### Computed volume per atom and density of crystals of four elements

All values in the table below are results of calculations with GFN1-xTB in tblite 0.8.0. They give the volume per atom and density of 11 crystals of four elements.

| crystal | volume per atom (Å³) | density (g/cm³) |
|---|---|---|
| Al6GaAs6P (R3m) | 21.875 | 3.861 |
| Al3In2As3P2 (Imm2) | 23.212 | 4.273 |
| Ti2NbMoS8 (C2/m) | 17.462 | 4.288 |
| AlIn2AsP2 (P3m1) | 24.788 | 4.393 |
| Al2Ga4SbAs5 (P3m1) | 24.061 | 4.769 |
| Si4Ge6SnPb (Cm) | 25.043 | 4.830 |
| In5AsP3N (Cm) | 24.605 | 5.102 |
| LiAg3Br2Cl2 (P4mm) | 22.391 | 5.203 |
| In4SbAsP2 (P1) | 28.612 | 5.208 |
| YGa9In2N12 (P1) | 13.386 | 5.759 |
| W2Mo2Se5S3 (Pm) | 18.486 | 7.864 |

With respect to the volume per atom, the extremes are In4SbAsP2 at 28.612 Å³ and YGa9In2N12 at 13.386 Å³. For the crystals in the table, the volume per atom does not follow the density in any evident way. The relation used here is density = mean atomic mass / volume per atom. A mass in u divided by a volume in Å³ yields g/cm³ after multiplication by 1.6605. The 6 crystals that contain arsenic have a mean volume per atom of 24.526 Å³. For the remaining crystals the mean is 19.354 Å³.